**Calculated density and mean nearest-neighbour distance for crystals that contain titanium**

The table below lists the density and mean nearest-neighbour distance of 20 crystals that contain titanium, calculated with PET-OMat-S in UPET 0.3.1.

\begin{tabular}{lrr}
\hline
crystal & density (g/cm³) & mean nearest-neighbour distance (Å) \\
\hline
Ti2TaW5 (I4/mmm) & 15.22 & 2.77 \\
TiTaW2Mo4 (R-3m) & 12.65 & 2.74 \\
Hf2TiCN2 (I4mm) & 10.82 & 2.18 \\
HfTiMoN3 (Imm2) & 9.53 & 2.15 \\
TiTaSi (P-62m) & 8.99 & 2.58 \\
Ti2NiIrSi2 (P2\_1/m) & 7.99 & 2.43 \\
ZrTiTa2Si4 (Pmmm) & 7.88 & 2.61 \\
TiCuAg (P3m1) & 7.75 & 2.70 \\
TiSnPbC (P3m1) & 7.47 & 2.28 \\
TiNbInC (P-6m2) & 7.11 & 2.38 \\
TiNi6Si3Ge3 (P-6m2) & 7.08 & 2.42 \\
Ti2TaNiSi4 (Pm) & 6.49 & 2.42 \\
Zr3Ti3N4 (Cm) & 5.96 & 2.12 \\
Ti6ZnNi (Pm-3) & 5.47 & 2.53 \\
ZrTiSi2 (Pmmn) & 4.84 & 2.63 \\
Ti3Al2N5 (C2/m) & 4.82 & 2.05 \\
MgTi2NiO6 (R3) & 4.36 & 1.91 \\
CaTi2O4 (Cmcm) & 4.33 & 2.06 \\
Ca2TiNiO6 (P4/mmm) & 4.22 & 2.04 \\
TiO2 (Fd-3m) & 1.78 & 1.82 \\
\hline
\end{tabular}

In most cases, the crystals with the larger mean nearest-neighbour distance also showed the higher density. An exception to this was found in ZrTiSi2 compared with HfTiMoN3: 2.63 Å against 2.15 Å for the mean nearest-neighbour distance, which is larger for ZrTiSi2, but 4.84 g/cm³ against 9.53 g/cm³ for the density, which is lower for ZrTiSi2. For the 4 crystals that contain oxygen, the mean density came to 3.67 g/cm³, compared with 8.13 g/cm³ for the others. The density was highest for Ti2TaW5 (15.22 g/cm³) and lowest for TiO2 (1.78 g/cm³).